Electron affinity, ionisation energy and minimum direct gap for a set of films that contain selenium

The table lists 9 films that contain selenium. For each one it gives the electron affinity, ionisation energy and minimum direct gap. All values were calculated with PBEsol in GPAW. These calculations start from structures that were already relaxed with PBE.

| crystal | crystal structure | film | electron affinity (eV) | ionisation energy (eV) | minimum direct gap (eV) |
|---|---|---|---|---|---|
| Na2Se(110) | – | 10 Å, Na at the surface | 2.62 | 4.6 | 2.06 |
| Zn3Se2S(11-20) | P3m1 | 8.0 Å | 3.89 | 5.9 | 1.99 |
| Zn2SeS(010) | Pmc2_1 | 6.8 Å | 3.93 | 5.8 | 1.83 |
| NaBiSe2(001) | Fd-3m | 15.1 Å | 3.61 | 4.9 | 1.51 |
| BeCd2Se2S(010) | Imm2 | 6.1 Å | 3.93 | 5.3 | 1.36 |
| GaPSe4(100) | I-4 | 12.0 Å | 4.58 | 5.9 | 1.36 |
| TlBiSe2(11-20) | R-3m | 8.6 Å | 3.65 | 4.8 | 1.31 |
| Pb2SeS(11-20) | R-3m | 8.6 Å | 3.38 | 4.6 | 1.26 |
| Pb3SeS2(110) | I4/mmm | 9.1 Å | 3.63 | 4.5 | 0.83 |

In most cases, the crystal with the larger electron affinity also has the higher ionisation energy. Zn2SeS(010) and Zn3Se2S(11-20) go against the trend. The electron affinity is 3.93 eV for Zn2SeS(010) and 3.89 eV for Zn3Se2S(11-20). But the ionisation energy is 5.8 eV for Zn2SeS(010) and 5.9 eV for Zn3Se2S(11-20), so it is lower for Zn2SeS(010).